Calculated layer spacing, mean nearest-neighbour distance and energy above the bulk for sheets that contain selenium

The table below lists the layer spacing, mean nearest-neighbour distance and energy above the bulk of 14 sheets that contain selenium, calculated with PET-OMAD-S+D3(BJ) in UPET 0.3.1.

```
crystal        form  layer spacing (Å)  mean nearest-neighbour distance (Å)  energy above the bulk (J/m²)
ZrPtSe2S2  2 layers              5.655                                 2.47                         0.791
HfSnSe2S2  4 layers              5.766                                 2.58                         0.608
Mo2SeS3    2 layers              5.932                                 2.40                         0.882
W2SeS3     2 layers              5.978                                 2.41                         0.951
MoSeS      5 layers              6.027                                 2.42                         0.905
MoSe2      3 layers              6.203                                 2.50                         0.911
WMoSe4     3 layers              6.220                                 2.51                         0.923
WSe2       2 layers              6.244                                 2.51                         0.952
In2TeSe    2 layers              8.254                                 2.71                         0.504
ZrTiSeS5   2 layers              8.669                                 2.33                         0.657
Sb4SeS5    2 layers              8.949                                 2.68                         0.600
Bi4SeS5    3 layers              9.002                                 2.75                         0.575
ScSbTeSe2  3 layers              9.439                                 2.76                         1.012
BiAsTe2Se  2 layers              9.500                                 2.88                         0.780
```

Crystals with a larger mean nearest-neighbour distance tend to have a larger layer spacing as well, although the trend is not perfect. The trend does not hold everywhere. Compare HfSnSe2S2 and ZrTiSeS5, with a mean nearest-neighbour distance of 2.58 Å and 2.33 Å respectively. Although HfSnSe2S2 has the larger mean nearest-neighbour distance, its layer spacing of 5.766 Å is smaller than the 8.669 Å found for ZrTiSeS5. The largest layer spacing here is that of BiAsTe2Se, 9.500 Å, and the smallest is found for ZrPtSe2S2, 5.655 Å. The 3 crystals that contain tellurium have a mean layer spacing of 9.064 Å, compared with 6.786 Å for the others.